Calculated elastic constant C11, volume per atom and density are given for 7 elemental crystals. The calculations used revPBE+D3(BJ) and were run in CP2K 2026.2.

\begin{tabular}{lrrr}
\hline
crystal & C11 (GPa) & volume per atom (Å³) & density (g/cm³) \\
\hline
Cd (hcp) & 130 & 21.05 & 8.87 \\
Se (P3\_221) & 51 & 23.19 & 5.65 \\
Ag (fcc) & 145 & 16.60 & 10.79 \\
Tl (hcp) & 36 & 29.56 & 11.48 \\
Al (fcc) & 153 & 15.07 & 2.97 \\
Te (P3\_221) & 65 & 31.62 & 6.70 \\
Sn (fcc) & 54 & 26.53 & 7.43 \\
\hline
\end{tabular}

There is a tendency for the elastic constant C11 to be lower in crystals whose volume per atom is larger, with some exceptions. Te and Se do not follow this tendency. Te has the larger volume per atom (31.62 Å³ against 23.19 Å³), but its elastic constant C11 (65 GPa) is higher than that of Se (51 GPa).